Calculated density, volume per atom and formation energy of crystals that contain oxygen

The following table contains calculated values of the density, volume per atom and formation energy for 12 crystals that contain oxygen. The calculations were performed in SevenNet with SevenNet-0+D3(BJ). The values of mean atomic mass were taken from the formulas and are not outputs of the calculations.

```
crystal     structure  density (g/cm³)  mean atomic mass (u)  volume per atom (Å³)  formation energy (eV/atom)
MgSiO3           Pnma              4.1                  20.1                   8.1                      -2.771
MgSnO2           I4mm              4.3                  43.8                  17.1                      -1.843
MgSnO2           Imma              4.4                  43.8                  16.5                      -1.831
Al3GaO6           R-3              4.6                  24.7                   8.9                      -2.833
MgSnO3            R-3              5.5                  38.2                  11.5                      -2.235
Sr2TiSnO6       Fm-3m              5.7                  43.8                  12.8                      -2.817
Ba3HfTi2O9       Pmm2              6.7                  55.3                  13.7                      -3.313
SrHfTa2O8          Cm              7.5                  63.0                  13.9                      -3.099
LaAl2BiO6         R32              7.6                  49.8                  10.8                      -2.833
ScNbPb2O6        Amm2              7.6                  64.8                  14.1                      -2.338
ZrHfO4           P2_1              7.9                  55.6                  11.6                      -3.553
PbTiO3           Amm2              8.0                  60.6                  12.6                      -2.403
```

Of the crystals in the table, PbTiO3 has the highest density, at 8.0 g/cm³, and MgSiO3 has the lowest, at 4.1 g/cm³. As a rule, though not without exceptions, the crystals with the higher density are also those with the higher mean atomic mass. This does not hold for Al3GaO6 and MgSnO2 (I4mm). The density is 4.6 g/cm³ for Al3GaO6 and 4.3 g/cm³ for MgSnO2 (I4mm), whereas the mean atomic mass is 24.7 u for Al3GaO6 and 43.8 u for MgSnO2 (I4mm), so that the mean atomic mass of Al3GaO6 is lower. MgSnO2 (I4mm) is less dense than Al3GaO6 although its atoms are heavier. The reason is that they take up more room, with a volume per atom of 17.1 Å³ against 8.9 Å³. Separating the 4 crystals that contain magnesium from the rest gives mean densities of 4.6 g/cm³ and 7.0 g/cm³, respectively. Calculations of this kind do not establish whether all of these crystals can be made, and some of them exist only on paper.